## Survey of crystals of space group P4/mmm: volume per atom and density

This table gives calculated volume per atom and density for 7 crystals of space group P4/mmm. The method is PBE, and the program is VASP. The column of mean atomic masses is derived from the formulas rather than computed.

```
crystal     mean atomic mass (u)  volume per atom (Å³)  density (g/cm³)
Sn2AsP                      85.8                 23.23             6.13
In2CN                       63.9                 13.56             7.83
LiLaSn2O6                   47.9                 13.55             5.87
HfNbGe2O6                   51.3                 13.34             6.38
Sr3Ti2NbO9                  39.7                 12.67             5.20
Hf3TiO8                     59.3                 10.54             9.34
Mn2FeSiC                    41.2                 10.40             6.57
```

Of all entries, Sn2AsP shows the largest volume per atom and Mn2FeSiC the smallest volume per atom. There is a tendency for the volume per atom to be larger in crystals whose mean atomic mass is higher. Compare Hf3TiO8 with LiLaSn2O6: a higher mean atomic mass for Hf3TiO8 (59.3 u against 47.9 u) comes with a smaller volume per atom (10.54 Å³ against 13.55 Å³).